Germanium vacancies in crystals that contain oxygen compared by gap between filled and empty levels and maximum atomic spin moment

Here are 7 germanium vacancies in crystals that contain oxygen, with their gap between filled and empty levels and maximum atomic spin moment as calculated with r2SCAN using VASP 6.6.1. The structures themselves come from an earlier relaxation with PBE.

| crystal | crystal structure | defect | gap between filled and empty levels (eV) | max. spin moment of an atom (μB) |
|---|---|---|---|---|
| GeO2 | P3_121 | Ge vacancy, cell of 26 atoms | 0.771 | 0.848 |
| SiGeN2O | Cm | Ge vacancy, cell of 29 atoms | 0.739 | 0.712 |
| ZrHfGe2O8 | I-4 | Ge vacancy (site 2 of 2), cell of 23 atoms | 1.091 | 0.668 |
| Li2GeTeO6 | R3 | Ge vacancy, cell of 39 atoms | 0.000 | 0.536 |
| SiGeO4 | P2/c | Ge vacancy, cell of 23 atoms | 0.026 | 0.529 |
| MgGeO3 | R32 | Ge vacancy, cell of 39 atoms | 0.000 | 0.528 |
| MgZnSiGeO6 | R3 | Ge vacancy, cell of 39 atoms | 0.000 | 0.518 |

Where the maximum atomic spin moment is larger, the gap between filled and empty levels is mostly larger too. Not every pair fits. With a maximum atomic spin moment of 0.848 μB, the Ge vacancy in GeO2 is ahead of the Ge vacancy in ZrHfGe2O8 at 0.668 μB, but its gap between filled and empty levels of 0.771 eV is smaller than the 1.091 eV of the Ge vacancy in ZrHfGe2O8.